The table below gives maximum zone-centre phonon frequency without LO shift, maximum atomic spin moment and formation energy for 9 crystals of four elements. All values were obtained from PBE calculations carried out in the unnamed code.

```
crystal              max. phonon at Γ, no LO shift (cm⁻¹)  max. spin moment of an atom (μB)  formation energy (eV/atom)
EuCdTeS (R3m)                                      170.30                              6.73                     -1.1044
InFe2Co4Sb (R-3m)                                  234.52                              2.95                      0.0517
La4NiS6O (P6_3mc)                                  361.31                              1.25                     -2.0514
Ba2TiTaO6 (P4/mmm)                                 583.78                              0.10                     -3.0208
GaInCuO4 (R3m)                                     600.16                              0.62                     -1.2966
Li2Mn3CdO8 (R-3m)                                  625.36                              2.47                     -1.7364
Sc2Fe3Ru3C2 (P-4m2)                                704.87                              0.90                     -0.2269
YTiAl2O6 (I-42m)                                   781.03                              0.72                     -2.9068
FeAgC2O6 (R-3)                                    1324.47                              3.81                     -1.1353
```

The highest maximum zone-centre phonon frequency without LO shift in the table belongs to FeAgC2O6 (1324.47 cm⁻¹), and the lowest to EuCdTeS (170.30 cm⁻¹). Within this table, the maximum zone-centre phonon frequency without LO shift and the maximum atomic spin moment show no clear relation. Averaged over the 6 crystals that contain oxygen, the maximum zone-centre phonon frequency without LO shift is 712.68 cm⁻¹. For the remaining crystals, the average is 369.90 cm⁻¹.

The calculations say nothing about whether all of these crystals can be made, and several of them exist so far only on paper.